### Calculated elastic constant C44, Poisson's ratio and elastic constant C11 of crystals of three elements

The table lists the elastic constant C44, Poisson's ratio and elastic constant C11 of 10 crystals of three elements, all calculated with PET-OMat-S in UPET.

```
crystal   structure  C44 (GPa)  Poisson's ratio  C11 (GPa)
Al3Ni4Sn      Im-3m         92            0.328     186.86
Ta2PtO6    P4_2/mnm         52            0.344     225.82
MgAlAg2     Heusler         51            0.352      89.34
Ru4AsP         P4mm         49            0.343     311.18
MgCdAg2     Heusler         46            0.359      75.76
V4SeS7          R3m         30            0.271      73.35
In2CuAu       P-3m1         26            0.404      76.41
PdPtTe4       P-3m1         23            0.291     123.76
MgSiAs2        P3m1         21            0.350      63.23
NaSrP        P4/nmm          5            0.290      57.73
```

At 0.404, the Poisson's ratio of In2CuAu is the highest in the set. That of V4SeS7, 0.271, is the lowest. In this table, the elastic constant C44 and the Poisson's ratio show no clear relation.